## Work function and density of states near the Fermi level of films with (10-10) faces

Listed are 19 films with (10-10) faces with their work function and density of states near the Fermi level, all computed at the PBEsol level in VASP 6.6.1. Structures had been relaxed with PBE before these calculations.

| crystal | crystal structure | film | work function (eV) | DOS within 0.2 eV of the Fermi level (states/eV per atom) |
|---|---|---|---|---|
| K(10-10) | P6_3/mmc | 4.1 Å | 2.361 | 0.82 |
| Ta4V2C3(10-10) | – | 8 Å, V at the surface | 3.433 | 0.72 |
| Ta2C(10-10) | – | 8 Å, Ta at the surface | 3.764 | 0.84 |
| HfN(10-10) | NiAs type | 10.9 Å | 3.800 | 0.39 |
| Zr2TaN3(10-10) | – | 8 Å, Ta at the surface | 3.835 | 0.34 |
| NbC(10-10) | P6_3/mmc | 12.8 Å | 3.930 | 0.49 |
| Zr2WN3(10-10) | – | 8 Å, W at the surface | 4.147 | 0.63 |
| Al2Cu(10-10) | CdI2 type | 12.5 Å | 4.147 | 0.36 |
| CuPd3Sn4(10-10) | P-3m1 | 10.7 Å | 4.297 | 0.41 |
| Fe2Ni(10-10) | P-3m1 | 10.5 Å | 4.297 | 1.12 |
| TaMoN2(10-10) | P-3m1 | 10.0 Å | 4.308 | 0.42 |
| Cu3Sn(10-10) | P6_3/mmc | 9.7 Å | 4.415 | 0.38 |
| Ta2NbN3(10-10) | P-62c | 13.6 Å | 4.581 | 0.39 |
| PtSn3Te8(10-10) | P-3m1 | 3.7 Å | 4.655 | 0.27 |
| FeSi(10-10) | NiAs type | 4.8 Å | 4.657 | 1.00 |
| Mo5AsP4(10-10) | – | 14 Å, As at the surface | 4.668 | 0.53 |
| CoRh(10-10) | R-3m | 6.1 Å | 4.719 | 1.62 |
| CoPdO2(10-10) | R-3m | 6.6 Å | 5.107 | 0.71 |
| Pt2Ge(10-10) | P-62m | 5.9 Å | 5.109 | 0.50 |

Of these crystals, CoRh(10-10) has the highest density of states near the Fermi level, at 1.62 states/eV per atom, and PtSn3Te8(10-10) the lowest density of states near the Fermi level, at 0.27 states/eV per atom. The density of states near the Fermi level and the work function show no clear relation in this table. With almost equal density of states near the Fermi level, 0.72 states/eV per atom for Ta4V2C3(10-10) and 0.71 states/eV per atom for CoPdO2(10-10), the two differ clearly in work function: 3.433 eV against 5.107 eV. Mean density of states near the Fermi level: 0.35 states/eV per atom for the 3 crystals that contain tin, 0.68 states/eV per atom for the rest.